### Minimum direct gaps of crystals of space group P4mm

Values of minimum direct gaps for 9 crystals of space group P4mm. They were calculated in Quantum ESPRESSO with PBEsol. Relaxation of the structures was done earlier, with PBE. The mean atomic mass is given for reference. It follows directly from the formula.

```
crystal    minimum direct gap (eV)  mean atomic mass (u)
ScAlIn2N4                    0.751                 44.70
NaZr2BiO6                    2.740                 51.04
ZrTiSn2O6                    2.317                 47.25
WMoO6                        0.156                 46.97
ZrTiGe2O6                    2.799                 38.03
ZrTiPb2O6                    2.430                 64.95
Sr2ZrTiO6                    2.550                 41.03
SrTi2PbO6                    2.418                 48.65
Mg2ZnCdO4                    1.698                 36.30
```

Sorting by minimum direct gap does not put the mean atomic mass in any clear order. Mean minimum direct gap: 2.567 eV for the 5 crystals that contain zirconium, 1.256 eV for the rest.